Calculations with PBE in CP2K gave the minimum direct gap and mean nearest-neighbour distance of 8 crystals of three elements, which are collected in the table below.

```json
[
  {"crystal": "TlSbTe2", "structure": "R-3m", "minimum direct gap (eV)": 0.2, "mean nearest-neighbour distance (Å)": 3.202},
  {"crystal": "ZnCdSe2", "structure": "R3m", "minimum direct gap (eV)": 0.6, "mean nearest-neighbour distance (Å)": 2.542},
  {"crystal": "GaAl3As4", "structure": "Amm2", "minimum direct gap (eV)": 1.0, "mean nearest-neighbour distance (Å)": 2.488},
  {"crystal": "LiCoO2", "structure": "P6_3mc", "minimum direct gap (eV)": 1.1, "mean nearest-neighbour distance (Å)": 1.971},
  {"crystal": "HfGeO3", "structure": "cubic perovskite", "minimum direct gap (eV)": 1.9, "mean nearest-neighbour distance (Å)": 2.208},
  {"crystal": "KIO3", "structure": "R3m", "minimum direct gap (eV)": 2.1, "mean nearest-neighbour distance (Å)": 2.091},
  {"crystal": "BaZr2O5", "structure": "C2/m", "minimum direct gap (eV)": 3.4, "mean nearest-neighbour distance (Å)": 2.118},
  {"crystal": "Zr3TiO8", "structure": "I-42m", "minimum direct gap (eV)": 3.5, "mean nearest-neighbour distance (Å)": 1.995}
]
```

The largest mean nearest-neighbour distance in the table was that of TlSbTe2 (3.202 Å), and the smallest was that of LiCoO2 (1.971 Å). Crystals with a larger minimum direct gap tended to have a smaller mean nearest-neighbour distance. This tendency did not hold for BaZr2O5 and LiCoO2. Although BaZr2O5 had the larger minimum direct gap (3.4 eV against 1.1 eV), its mean nearest-neighbour distance of 2.118 Å was larger than the 1.971 Å of LiCoO2.